## Table of maximum atomic spin moment and outward shift of the neighbours for point defects in crystals that contain tellurium

The maximum atomic spin moment and outward shift of the neighbours in this table rest on calculations with PBEsol in GPAW 26.7.0 and cover 8 point defects in crystals that contain tellurium.

```
crystal   crystal structure                                                    defect  max. spin moment of an atom (μB)  mean outward shift of neighbours (Å)
MnBi2Te4                  –        Te vacancy (next to 3 Bi), sheet, cell of 27 atoms                              4.05                                 -0.14
Mn2TeSe                R-3m                              Se vacancy, cell of 27 atoms                              3.88                                 -0.74
CrSiTe3                   –                Si-on-Cr antisite, sheet, cell of 30 atoms                              2.80                                  0.04
MoTe2                     –                Mo-on-Te antisite, sheet, cell of 36 atoms                              1.07                                  0.29
CdHgTeSe               Pmm2                       Te-on-Hg antisite, cell of 32 atoms                              0.43                                  0.08
SrBi2Te4                  –                       Bi vacancy, sheet, cell of 27 atoms                              0.29                                  0.14
AlInTeC                 R3m                              In vacancy, cell of 27 atoms                              0.23                                  0.42
GaTe                      –  Te-on-Ga antisite (site 2 of 3), sheet, cell of 36 atoms                              0.16                                  0.36
```

The table places the In vacancy in AlInTeC at the top in outward shift of the neighbours with 0.42 Å and the Se vacancy in Mn2TeSe at the bottom with -0.74 Å. Crystals with a larger maximum atomic spin moment tend to have a smaller outward shift of the neighbours, though not in every case. Compared with the Se vacancy in Mn2TeSe, the Te vacancy in MnBi2Te4 has a larger maximum atomic spin moment (4.05 μB against 3.88 μB) and still an outward shift of the neighbours that is larger (-0.14 Å against -0.74 Å).